Data for crystals of space group I4/mmm: mean nearest-neighbour distance, minimum optical phonon frequency and density

In the table below, 9 crystals of space group I4/mmm are listed together with their mean nearest-neighbour distance, minimum optical phonon frequency and density, which were calculated with SevenNet-0 using SevenNet.

```
crystal    mean nearest-neighbour distance (Å)  min. optical phonon at Γ (cm⁻¹)  density (g/cm³)
Nd2PdO4                                   2.11                             -192            7.466
Nd2ZnO4                                   2.13                             -130            7.309
Ba3Sn2O7                                  2.27                               66            6.544
Ba2Hf2SO5                                 2.33                              -66            7.510
Zr4P4C                                    2.46                               30            3.741
Ge                                        2.49                               65            4.793
TaAl3                                     2.72                              122            6.799
Hf2Pd                                     2.89                               83           13.107
BaAg2Se2                                  2.92                               42            6.669
```

Of the crystals listed, TaAl3 has the highest minimum optical phonon frequency, at 122 cm⁻¹, and Nd2PdO4 the lowest, at -192 cm⁻¹. For most entries, a higher minimum optical phonon frequency is accompanied by a larger mean nearest-neighbour distance. This does not hold for Ba3Sn2O7 and Zr4P4C. The minimum optical phonon frequency of Ba3Sn2O7 is higher (66 cm⁻¹ against 30 cm⁻¹), but its mean nearest-neighbour distance is smaller (2.27 Å against 2.46 Å). A mean minimum optical phonon frequency of -80 cm⁻¹ is found for the 4 crystals that contain oxygen, compared with 68 cm⁻¹ for the rest. A negative entry in the phonon frequency table stands for an imaginary frequency. Where one occurs, the structure is regarded as not stable in this form.